Results for films that contain copper: surface energy and work function

In the table that follows, 16 films that contain copper are listed together with their surface energy and work function. These values were not measured but calculated, with PBEsol in CP2K.

```
crystal,crystal structure,film,surface energy (J/m²),work function (eV)
CuBiTeO(100),P4/nmm,4.0 Å,0.402,3.7
CuAuSn8(010),C222,5.8 Å,0.419,3.9
CuAuSn2(10-10),P-3m1,11.0 Å,0.814,4.4
Cs2NbCuSe4(100),Fddd,7.1 Å,0.850,3.7
NiCuSb2(11-20),P-3m1,6.1 Å,0.991,4.8
La2CuO4(100),I4/mmm,4.0 Å,1.063,4.5
Cu3Ge(100),Pmmn,4.2 Å,1.178,4.9
Al2Cu(10-10),P-3m1,9.8 Å,1.240,4.0
Al4CuRu(101),P4/mmm,10.0 Å,1.362,4.4
CoCuSi4(11-20),R-3m,3.8 Å,1.438,4.7
Al2NiCu(110),P4/mmm,6.1 Å,1.531,4.9
Al3CoCu(11-20),P3m1,8.1 Å,1.782,4.7
ZnCuPt2(110),Heusler,8.5 Å,1.817,5.2
Al2CuPt(100),P2_1,9.5 Å,1.902,4.6
Cu2Pt(001),I4/mmm,4.9 Å,1.936,4.6
CuPd3(100),I4/mmm,3.8 Å,1.952,5.0
```

Of all the crystals listed, CuPd3(100) had the highest surface energy and CuBiTeO(100) the lowest. Crystals with a higher surface energy tended to have a larger work function as well. An exception was found in Al2CuPt(100) and Cu3Ge(100). Although the surface energy was higher for Al2CuPt(100) (1.902 J/m²) than for Cu3Ge(100) (1.178 J/m²), the work function of Al2CuPt(100) was smaller: 4.6 eV against 4.9 eV. The mean surface energy was 1.885 J/m² for the 3 crystals that contain platinum and 1.156 J/m² for the others.